### Values of minimum direct gaps for crystals of two elements

The following table covers 7 crystals of two elements. It shows their calculated minimum direct gaps, obtained with PW91 in PySCF 2.15.1. Before these calculations, each structure had been relaxed with PBEsol. The mean atomic mass is not a calculated result. It follows directly from the formula of each crystal.

| crystal | structure | minimum direct gap (eV) | mean atomic mass (u) |
|---|---|---|---|
| GeSe | R3m | 0.308 | 75.80 |
| ZrSe2 | P4_2/nmc | 0.474 | 83.06 |
| SiGe | R-3m | 0.509 | 50.36 |
| SnO2 | P4_2/nmc | 0.985 | 50.24 |
| Li3N | P6/mmm | 1.357 | 8.71 |
| SnC | P6_3mc | 1.788 | 65.36 |
| PbBr2 | rutile | 2.857 | 122.34 |

Of all the crystals here, PbBr2 has the largest minimum direct gap, with 2.857 eV. The smallest minimum direct gap is found for GeSe, with 0.308 eV. The minimum direct gap does not follow the mean atomic mass in any obvious way. Neither one rises or falls with the other across the table.